# Films with (001) faces and their density of states near the Fermi level, mean nearest-neighbour distance and work function

The table below gives the density of states near the Fermi level, mean nearest-neighbour distance and work function of 7 films with (001) faces. All values come from PBEsol calculations carried out in GPAW.

| crystal | crystal structure | film | DOS within 0.2 eV of the Fermi level (states/eV per atom) | mean nearest-neighbour distance (Å) | work function (eV) |
|---|---|---|---|---|---|
| Hf3Ti2C5(001) | – | 12 Å, Ti at the surface | 0.18 | 2.188 | 4.91 |
| MoSi2(001) | I4/mmm | 15.7 Å | 0.26 | 2.559 | 4.49 |
| Cu6Ag(001) | C2/m | 17.2 Å | 0.32 | 2.507 | 4.43 |
| ScS(001) | rock salt | 12.9 Å | 0.51 | 2.521 | 2.91 |
| In(001) | – | 11 Å, In at the surface | 0.55 | 3.308 | 4.11 |
| Mo2C(001) | Pbcn | 5.2 Å | 0.70 | 2.054 | 3.76 |
| TiTa2Si6(001) | C222 | 6.6 Å | 0.95 | 2.568 | 4.21 |

TiTa2Si6(001) shows the highest density of states near the Fermi level in the table (0.95 states/eV per atom), while Hf3Ti2C5(001) shows the lowest (0.18 states/eV per atom). On the whole, the work function falls as the density of states near the Fermi level rises, although the trend admits exceptions. One exception concerns TiTa2Si6(001) and ScS(001): TiTa2Si6(001) has the higher density of states near the Fermi level, 0.95 states/eV per atom compared with 0.51 states/eV per atom, but its work function, 4.21 eV, is larger than the 2.91 eV of ScS(001).